Calculated minimum direct gap and ionisation energy for films with (010) faces

The table lists minimum direct gap and ionisation energy for 9 films with (010) faces, all calculated with r2SCAN+rVV10 in VASP. Structures were relaxed beforehand with PBEsol.

| crystal | crystal structure | film | minimum direct gap (eV) | ionisation energy (eV) |
|---|---|---|---|---|
| SiGeO4(010) | Cmmm | 6.1 Å | 3.101 | 8.377 |
| Sc2S3(010) | C2/m | 5.5 Å | 1.837 | 5.528 |
| CoAs2(010) | P2_1/c | 11.6 Å | 0.373 | 5.171 |
| Cu2SnS3(010) | Cc | 11.4 Å | 0.275 | 5.085 |
| Ge3TeSeS(010) | Cm | 7.9 Å | 1.040 | 4.971 |
| Al3InBi3As(010) | Cm | 4.4 Å | 1.708 | 4.969 |
| BaCaSn2S4(010) | – | 12 Å, Ca at the surface | 2.143 | 4.520 |
| BaSrSn2S4(010) | – | 12 Å, Sr at the surface | 2.100 | 4.195 |
| BaSnS2(010) | – | 12 Å, Ba at the surface | 2.195 | 3.886 |

Of all entries, SiGeO4(010) shows the largest minimum direct gap (3.101 eV) and Cu2SnS3(010) the smallest (0.275 eV). No clear trend links the minimum direct gap to the ionisation energy here.